# Values of formation energy, volume per atom and maximum atomic spin moment for crystals of space group I4/mcm

The table lists the formation energy, volume per atom and maximum atomic spin moment of 7 crystals of space group I4/mcm, calculated with PBE+U in VASP.

```json
[
  {"crystal": "Gd3In4Si", "formation energy (eV/atom)": -0.469, "volume per atom (Å³)": 25.6, "max. spin moment of an atom (μB)": 7.0},
  {"crystal": "FeHgF4", "formation energy (eV/atom)": -2.092, "volume per atom (Å³)": 13.8, "max. spin moment of an atom (μB)": 3.8},
  {"crystal": "Ba3CrO4F", "formation energy (eV/atom)": -2.947, "volume per atom (Å³)": 17.8, "max. spin moment of an atom (μB)": 2.8},
  {"crystal": "Sr3CrO4F", "formation energy (eV/atom)": -2.993, "volume per atom (Å³)": 15.3, "max. spin moment of an atom (μB)": 2.8},
  {"crystal": "Ca3CrO4F", "formation energy (eV/atom)": -3.037, "volume per atom (Å³)": 13.1, "max. spin moment of an atom (μB)": 2.8},
  {"crystal": "Na4CoCuF8", "formation energy (eV/atom)": -2.537, "volume per atom (Å³)": 13.7, "max. spin moment of an atom (μB)": 2.8},
  {"crystal": "SrSc2NiO5", "formation energy (eV/atom)": -3.007, "volume per atom (Å³)": 11.7, "max. spin moment of an atom (μB)": 1.7}
]
```

The maximum atomic spin moment and the formation energy tend to increase together across the table. The tendency does not hold for Ca3CrO4F and SrSc2NiO5: the maximum atomic spin moment of Ca3CrO4F is larger (2.8 μB against 1.7 μB), but its formation energy, −3.037 eV/atom, is lower than that of SrSc2NiO5, −3.007 eV/atom. The formation energy increases at each step of the series Ca3CrO4F −3.037 eV/atom, Sr3CrO4F −2.993 eV/atom, Ba3CrO4F −2.947 eV/atom, where a single element moves down its group.